Using CP2K 2026.2 and PBE, we calculated the maximum atomic spin moment and gap between filled and empty levels for 12 point defects in crystals that contain germanium, and the table shows the results. For the geometry, an earlier relaxation with PBEsol was used.

| crystal | crystal structure | defect | max. spin moment of an atom (μB) | gap between filled and empty levels (eV) |
|---|---|---|---|---|
| GeO2 | Pbcn | Ag-doped, cell of 24 atoms | 0.328 | 0.00 |
| SiGe4SnN8 | C2/m | Ga-doped, cell of 28 atoms | 0.149 | 0.00 |
| Ge3N4 | I-43d | N vacancy, cell of 27 atoms | 0.200 | 0.00 |
| Ge2SiN4 | I-42d | Ga-doped, cell of 28 atoms | 0.120 | 0.00 |
| MgGeN2 | P3m1 | In-doped, +2% biaxial strain in the (0001) plane, cell of 36 atoms | 0.405 | 0.00 |
| SiGeN2O | P2_1 | 25% S | 0.597 | 0.05 |
| K2GeAs2 | Ibam | As vacancy, cell of 29 atoms | 0.190 | 0.19 |
| CrGeTe3 | – | Ga-doped, sheet, cell of 30 atoms | 3.541 | 0.34 |
| TiGeO3 | – | Li-doped, sheet, cell of 30 atoms | 0.694 | 0.74 |
| Si3Ge3N8 | P-6 | 6.25% C | 0.878 | 0.77 |
| Si3GeO8 | C2 | Si vacancy (site 2 of 2), cell of 23 atoms | 0.981 | 1.16 |
| Si2GeN4 | P2_1/m | N interstitial, cell of 29 atoms | 0.879 | 1.41 |

Look down the table and a trend appears: crystals whose gap between filled and empty levels is larger usually have a maximum atomic spin moment that is larger. The trend does not hold for the As vacancy in K2GeAs2 and In-doped MgGeN2. With 0.19 eV against 0.00 eV, the As vacancy in K2GeAs2 is the one whose gap between filled and empty levels is larger, but its maximum atomic spin moment is smaller (0.190 μB against 0.405 μB). A further case involves Si3Ge3N8 with 6.25% C and Ga-doped CrGeTe3: although Si3Ge3N8 with 6.25% C has the larger gap between filled and empty levels, 0.77 eV to the 0.34 eV of Ga-doped CrGeTe3, the maximum atomic spin moment of Si3Ge3N8 with 6.25% C is smaller, 0.878 μB against 3.541 μB.